## Computed change in volume per atom and distance to the site's neighbours, point defects in crystals that contain selenium

Below are the change in volume per atom and distance to the site's neighbours for 8 point defects in crystals that contain selenium. All values are my own calculations, done with vdW-DF-C09 in SIESTA.

```
crystal	crystal structure	defect	change in volume (%)	mean distance to neighbours (Å)
MgZnSe2	P6_3mc	25% Sb	3.05	2.94
W2TeSe2S	P3m1	25% Br	0.88	2.73
In4Se3S	P3m1	8.33% Br	0.57	2.89
Mo2TeSe2S	P3m1	12.5% Br	0.55	2.66
Pb2SeS	R-3m	14.3% P	-0.65	2.92
Sn2TeSeS2	P3m1	In-doped, cell of 24 atoms	-1.00	2.72
Mo2SeS3	P3m1	16.7% P	-1.05	2.44
WMoSe3S	P3m1	As-doped, −2% biaxial strain in the (0001) plane, cell of 24 atoms	-1.26	2.56
```

Sorting by change in volume per atom roughly sorts by distance to the site's neighbours too, since larger changes in volume per atom tend to come with larger distances to the site's neighbours. An exception is W2TeSe2S with 25% Br: its change in volume per atom is larger than that of Pb2SeS with 14.3% P (0.88 % against -0.65 %), yet its distance to the site's neighbours is smaller (2.73 Å against 2.92 Å). The 3 crystals that contain molybdenum have a mean distance to the site's neighbours of 2.55 Å, the others one of 2.84 Å.